Using the unnamed code with PBE, the density, volume per atom and band gap were calculated for 6 crystals of space group P1 that contain bismuth. The table shows the results. Only the formula is needed for the mean atomic mass, so it does not depend on the calculations.

| crystal | mean atomic mass (u) | density (g/cm³) | volume per atom (Å³) | band gap (eV) |
|---|---|---|---|---|
| Bi | 208.98 | 9.55 | 36.3 | 0.00 |
| In5Bi7Te5Se7 | 134.49 | 7.09 | 31.5 | 0.00 |
| Ta3AlSn2Bi2O16 | 61.72 | 8.58 | 11.9 | 2.68 |
| Bi2Te2O3 | 103.02 | 6.61 | 25.9 | 0.91 |
| PbBiCl5 | 84.78 | 4.10 | 34.3 | 3.23 |
| ZrTaSiBiO8 | 53.10 | 7.34 | 12.0 | 3.05 |

In most cases, a crystal with a larger band gap has a lower mean atomic mass. Compare PbBiCl5 with Ta3AlSn2Bi2O16. The band gap of PbBiCl5 is larger (3.23 eV against 2.68 eV), while its mean atomic mass is higher (84.78 u against 61.72 u). As a rule, PBE tends to give smaller band gaps than those found by measurement.